Calculated densities of states near the Fermi level of 11 crystals of space group Pm (PBEsol, GPAW). Before these calculations, each structure was relaxed with PBE. The mean atomic mass is not calculated but follows from the formula.

| crystal | DOS within 0.2 eV of the Fermi level (states/eV per atom) | mean atomic mass (u) |
|---|---|---|
| TaNbS5 | 0.577 | 62 |
| PdPtIr2Si4 | 0.154 | 100 |
| GaCuTeS | 0.688 | 73 |
| Ta2WMoP4 | 0.468 | 96 |
| TaNbTe5 | 0.713 | 130 |
| Ni2PdPtSi4 | 0.270 | 66 |
| CoNiSi4Ge2 | 0.390 | 47 |
| Ni2PdPtGe4 | 0.305 | 89 |
| ZrCoPt2Si4 | 0.355 | 82 |
| CoNi3Si2Ge2 | 0.304 | 55 |
| Si5Sn2Pb | 0.032 | 73 |

Of all entries, TaNbTe5 has the highest density of states near the Fermi level and Si5Sn2Pb the lowest density of states near the Fermi level, at 0.713 states/eV per atom and 0.032 states/eV per atom. Across the table, density of states near the Fermi level and mean atomic mass vary without a clear relation. The density of states near the Fermi level hardly separates Ni2PdPtGe4 (0.305 states/eV per atom) from CoNi3Si2Ge2 (0.304 states/eV per atom), while the mean atomic mass does, at 89 u and 55 u. Averaged over the 6 crystals that contain silicon, the density of states near the Fermi level is 0.251 states/eV per atom. Over the others it is 0.550 states/eV per atom.